Calculated band gap and mean nearest-neighbour distance of crystals that contain sodium

Calculations with VASP at the PBE level have now been completed for 8 crystals that contain sodium, and the table gives their band gap and mean nearest-neighbour distance.

```
crystal,structure,band gap (eV),mean nearest-neighbour distance (Å)
Cs2NaLuCl6,Fm-3m,5.325,2.867
NaTeH6O6F,R3,3.592,1.202
NaLaHf2O6,P4/mmm,3.501,2.209
KNaPdH4,I-4m2,2.323,1.959
Na4VAlO6,F222,1.588,2.022
K5NaSe3,P-62m,1.166,3.098
NaLiNbO2,Cm,0.000,2.116
NaAgAs,P6_3/mmc,0.000,2.848
```

No clear connection between mean nearest-neighbour distance and band gap appears in these results. At 3.098 Å, the mean nearest-neighbour distance of K5NaSe3 is the largest in the set, while NaTeH6O6F comes lowest with 1.202 Å.